Elastic constant C11, maximum zone-centre phonon frequency without LO shift and elastic constant C12 of crystals of space group Fm-3m

Calculated with SevenNet-l3i5 in SevenNet: elastic constant C11, maximum zone-centre phonon frequency without LO shift and elastic constant C12 of 7 crystals of space group Fm-3m.

| crystal | C11 (GPa) | max. phonon at Γ, no LO shift (cm⁻¹) | C12 (GPa) |
|---|---|---|---|
| Y6Al2C | 72.9 | 399.01 | 46.70 |
| Ca2TiMoO6 | 205.9 | 814.26 | 157.53 |
| Ba2ScZrO6 | 235.6 | 720.02 | 80.89 |
| Ba2ScTiO6 | 241.2 | 699.05 | 92.79 |
| Ba2ScHfO6 | 242.7 | 734.89 | 84.82 |
| HfTaF6 | 273.4 | 511.92 | 26.14 |
| NaHf2BiO6 | 335.6 | 878.39 | 85.83 |

878.39 cm⁻¹ for NaHf2BiO6 is the highest maximum zone-centre phonon frequency without LO shift listed. The lowest is 399.01 cm⁻¹, for Y6Al2C. The table shows a tendency: a higher maximum zone-centre phonon frequency without LO shift goes mostly with a higher elastic constant C12. Ba2ScHfO6 and Ba2ScTiO6 go against this. Ba2ScHfO6 has the higher maximum zone-centre phonon frequency without LO shift (734.89 cm⁻¹ against 699.05 cm⁻¹), yet its elastic constant C12 is lower: 84.82 GPa against 92.79 GPa.